Take 9 crystals that contain phosphorus. Their estimated Vickers hardness, elastic constant C33 and elastic constant C13 were worked out with vdW-DF-C09 in SIESTA 5.4.2, and that is what the table shows.

| crystal | estimated Vickers hardness (GPa) | C33 (GPa) | C13 (GPa) |
|---|---|---|---|
| GaP (wurtzite) | 7 | 173.16 | 32 |
| BP (wurtzite) | 24 | 447.60 | 30 |
| InBSbP (R3m) | 7 | 176.61 | 35 |
| GaBP2 (P3m1) | 12 | 296.13 | 38 |
| Al2PN (R3m) | 8 | 265.52 | 64 |
| AlP (wurtzite) | 6 | 170.83 | 42 |
| In2PN (P-4m2) | 5 | 108.67 | 70 |
| InP (wurtzite) | 4 | 124.69 | 36 |
| GaBP2 (R3m) | 12 | 270.20 | 49 |

There is a tendency here: where the estimated Vickers hardness is higher, the elastic constant C33 is usually higher too. The tendency does not hold for every pair. In2PN has the higher estimated Vickers hardness (5 GPa against 4 GPa for InP), yet its elastic constant C33 of 108.67 GPa is lower than that of InP, at 124.69 GPa. Averaged over the 4 crystals that contain boron, the estimated Vickers hardness is 14 GPa. For the remaining ones it is 6 GPa.